The following table holds results for 8 crystals of space group P3m1 that contain sulfur, namely their band gaps. These were computed with HSEsol in the unnamed plane-wave code. The calculations start from structures that were relaxed earlier with PBE. No calculation is involved in the mean atomic mass, which is obtained from the formula.

```
crystal     mean atomic mass (u)  band gap (eV)
ZnHg2SeS2                 101.61            0.3
Cd3Hg3Se5S                113.83            0.3
Cd3Sn3Se5S                 93.36            0.9
Zn3Cd3Se5S                 80.02            1.5
Be3Cd3Se5S                 65.93            1.8
Mg3Cd3Se5S                 69.76            1.9
CdZnS2                     60.48            2.2
LaGd3S6                    80.30            2.5
```

The mean atomic mass mostly runs against the band gap, so that a larger band gap tends to come with a lower mean atomic mass. Be3Cd3Se5S and LaGd3S6 are one counterexample. The band gap of LaGd3S6 (2.5 eV) is larger than that of Be3Cd3Se5S (1.8 eV), but the mean atomic mass of LaGd3S6 (80.30 u) is higher than that of Be3Cd3Se5S (65.93 u).

Not every crystal considered here is necessarily one that can be made, and calculations like these do not settle the question. Some exist only on paper.